# Point defects in crystals that contain platinum and their calculated distance to the site's neighbours, substitution energy and density of states near the Fermi level

For 13 point defects in crystals that contain platinum, the distance to the site's neighbours, substitution energy and density of states near the Fermi level were obtained from rev-vdW-DF2 calculations in VASP and are collected in the following table.

| crystal | crystal structure | defect | mean distance to neighbours (Å) | substitution energy (eV) | DOS within 0.4 eV of the Fermi level (states/eV per atom) |
|---|---|---|---|---|---|
| Pt3TeSe5 | P3m1 | Al-doped, cell of 36 atoms | 2.5924 | -1.3 | 0.3 |
| PtSe2 | CdI2 type | Al-doped, cell of 27 atoms | 2.5369 | -1.1 | 0.3 |
| Pt2TeSeS2 | P3m1 | Sb-doped, cell of 24 atoms | 2.6745 | -0.2 | 0.3 |
| PdPtTeS | R3m | P-doped, cell of 28 atoms | 2.3354 | -0.1 | 0.5 |
| Pt4Se7S | Pm | In-doped, cell of 24 atoms | 2.7063 | 0.0 | 0.2 |
| Pt4Se5S3 | P3m1 | P-doped, cell of 36 atoms | 2.4127 | 0.1 | 0.2 |
| Pt5Se7S3 | P3m1 | As-doped, cell of 45 atoms | 2.4989 | 0.1 | 0.3 |
| PtTe | R-3m | Br-doped, cell of 28 atoms | 2.6559 | 0.2 | 0.5 |
| TaPtSe4 | P-3m1 | I-doped, cell of 24 atoms | 2.7507 | 0.6 | 0.4 |
| HfPtSe4 | P-3m1 | P-doped, cell of 24 atoms | 2.3821 | 0.7 | 0.2 |
| TiPtS4 | P-3m1 | N-doped, cell of 24 atoms | 1.9446 | 1.2 | 0.2 |
| TiPtTe2Se2 | P-3m1 | Bi-doped, cell of 24 atoms | 2.9698 | 2.0 | 0.6 |
| ZrPt2Se6 | P-3m1 | V-doped, cell of 36 atoms | 2.5921 | 2.4 | 0.2 |

The lowest substitution energy is obtained for Al-doped Pt3TeSe5, with -1.3 eV, and the highest for V-doped ZrPt2Se6, with 2.4 eV. The substitution energy does not vary in any systematic way with the density of states near the Fermi level for these crystals. The energies reported for the defects, which are all neutral, correspond to the exchange of atoms with the pure elements.